# Gallium-doped crystals: maximum gap near the Fermi level and maximum atomic spin moment

Below are the maximum gap near the Fermi level and maximum atomic spin moment of 8 gallium-doped crystals. All values were calculated at the LDA level with SIESTA 5.4.2. These values refer to structures relaxed beforehand with PBEsol.

| crystal | crystal structure | defect | max. gap near the Fermi level (eV) | max. spin moment of an atom (μB) |
|---|---|---|---|---|
| MnNiF4 | Cmmm | Ga-doped, cell of 24 atoms | 0.6 | 4.535 |
| Cs2NiO2 | I4/mmm | Ga-doped, cell of 25 atoms | 0.8 | 1.052 |
| SnC3O8 | C2 | Ga-doped, cell of 24 atoms | 1.7 | 0.311 |
| PbSO3 | P2_1/m | Ga-doped, cell of 30 atoms | 1.8 | 0.531 |
| Cs3ZnBr5 | I4/mcm | Ga-doped, cell of 36 atoms | 2.0 | 0.311 |
| Zn2SiO4 | I-42d | Ga-doped, cell of 28 atoms | 2.6 | 0.138 |
| Na2GeO3 | Cmc2_1 | Ga-doped, cell of 36 atoms | 2.8 | 0.364 |
| CaSiO3 | P-1 | Ga-doped, cell of 30 atoms | 4.6 | 0.182 |

There is a general tendency for the maximum atomic spin moment to be smaller in crystals whose maximum gap near the Fermi level is larger, with some departures. This does not hold for Ga-doped Na2GeO3 and Ga-doped SnC3O8. Although the maximum gap near the Fermi level of Ga-doped Na2GeO3 is larger (2.8 eV compared with 1.7 eV), its maximum atomic spin moment is larger (0.364 μB compared with 0.311 μB).